Tin-doped crystals: calculated substitution energy and density of states near the Fermi level

This table holds calculated values, not measured ones: the substitution energy and density of states near the Fermi level of 12 tin-doped crystals, obtained with r2SCAN in VASP 6.6.1.

| crystal | crystal structure | defect | substitution energy (eV) | DOS within 0.4 eV of the Fermi level (states/eV per atom) |
|---|---|---|---|---|
| TaNb5N6 | Cm | Sn-doped, cell of 36 atoms | 5.537 | 0.229 |
| TiAlCu2 | Heusler | Sn-doped, cell of 32 atoms | 0.975 | 0.443 |
| HfNi2Si2 | I4/mmm | Sn-doped, cell of 25 atoms | 2.186 | 0.519 |
| Sc2BiP | P6_3/mmc | Sn-doped, cell of 32 atoms | 0.524 | 0.475 |
| Hf5Si3 | P6_3/mcm | Sn-doped, cell of 48 atoms | 1.284 | 0.460 |
| Ge | Pm-3m | Sn-doped, cell of 32 atoms | 0.297 | 0.439 |
| Y5Si3 | P6_3/mcm | Sn-doped, cell of 32 atoms | -0.028 | 0.561 |
| MnAl2Si | P6_3/mmc | Sn-doped, cell of 32 atoms | 1.337 | 0.410 |
| Li3Zn | Fm-3m | Sn-doped, cell of 32 atoms | -1.493 | 0.379 |
| Al2Ga4PN5 | P3m1 | Sn-doped, cell of 48 atoms | 4.780 | 0.061 |
| La3Al11 | Immm | Sn-doped, cell of 28 atoms | 0.138 | 0.369 |
| GaInTe2 | R-3m | Sn-doped, cell of 28 atoms | 0.073 | 0.409 |

In this table I see no clear relation between the density of states near the Fermi level and the substitution energy. The highest substitution energy in the table belongs to Sn-doped TaNb5N6, at 5.537 eV, and the lowest to Sn-doped Li3Zn, at -1.493 eV.

The defects are neutral, and their energies are for atoms exchanged with the pure elements.